For each of 13 crystals of space group Pm-3m, we calculated the density, transverse speed of sound, longitudinal speed of sound and Young's modulus with PBEsol, using the unnamed code.

| crystal | density (g/cm³) | transverse speed of sound (km/s) | longitudinal speed of sound (km/s) | Young's modulus (GPa) |
|---|---|---|---|---|
| Ta3VC4 | 12.68 | 4.16 | 7.040 | 540 |
| TaV3C4 | 8.43 | 5.22 | 8.659 | 557 |
| Ti3TaC4 | 7.59 | 5.26 | 8.670 | 508 |
| CdPb3S4 | 7.37 | 2.07 | 3.776 | 81 |
| Zr4CN3 | 7.23 | 4.80 | 8.187 | 420 |
| Sc3HfN4 | 6.88 | 5.17 | 8.359 | 438 |
| ZrV3N4 | 6.60 | 5.13 | 9.038 | 438 |
| La4SeS3 | 6.02 | 2.65 | 4.870 | 109 |
| Ti3NbC4 | 5.79 | 5.89 | 9.754 | 487 |
| Y3ZnN | 5.49 | 3.37 | 5.599 | 152 |
| Ba3ZnO | 5.29 | 1.64 | 3.151 | 37 |
| Ti4O | 4.97 | 4.21 | 7.510 | 224 |
| Cs3RbH4 | 3.42 | 1.50 | 2.473 | 19 |

There is a general trend for the Young's modulus and the density to rise together, although it does not hold for every crystal. Compare Ti3NbC4 and CdPb3S4. The Young's modulus of Ti3NbC4 (487 GPa) is higher than that of CdPb3S4 (81 GPa), but the density of Ti3NbC4 (5.79 g/cm³) is lower than that of CdPb3S4 (7.37 g/cm³). At the two ends of the density range stand Ta3VC4, at the top with 12.68 g/cm³, and Cs3RbH4, at the bottom with 3.42 g/cm³.